Using MACE at the MACE-MPA-0 level, we obtain the densities for 11 crystals that contain oxygen. The table below summarizes them. The column of mean atomic masses follows from the formulas and owes nothing to the calculations.

```
crystal               density (g/cm³)  mean atomic mass (u)
Li4ZrTiSi2O10 (P4mm)             3.24                 21.28
Al2O3 (C2/m)                     3.51                 20.39
Al2O3 (Pbcn)                     3.97                 20.39
Mg5Zn2O7 (C2/m)                  4.42                 26.02
BaSc2TiO6 (R32)                  4.51                 37.11
Ca3HfTi2O9 (P-3m1)               4.75                 35.90
LaAlO3 (C2/m)                    5.18                 42.78
Ca2MgWO6 (P2_1/c)                5.28                 38.43
Sr2AlBiO6 (P4/mmm)               6.25                 50.72
ScIn3O6 (Pc)                     6.45                 48.54
Hf4Cu3SnO12 (Im-3)               8.48                 60.76
```

The density spans a range from 3.24 g/cm³ for Li4ZrTiSi2O10 to 8.48 g/cm³ for Hf4Cu3SnO12. As a rule, though not without exception, the crystals with the higher mean atomic mass also show the higher density.

One exception concerns Li4ZrTiSi2O10 and Al2O3 (Pbcn): Li4ZrTiSi2O10 has the higher mean atomic mass, 21.28 u compared with 20.39 u, but its density, 3.24 g/cm³, is lower than the 3.97 g/cm³ of Al2O3 (Pbcn). The heavier atoms of Li4ZrTiSi2O10 would by themselves make it denser than Al2O3 (Pbcn). The room they take up reverses this: the volume per atom is 10.921 Å³ for Li4ZrTiSi2O10 and 8.536 Å³ for Al2O3 (Pbcn).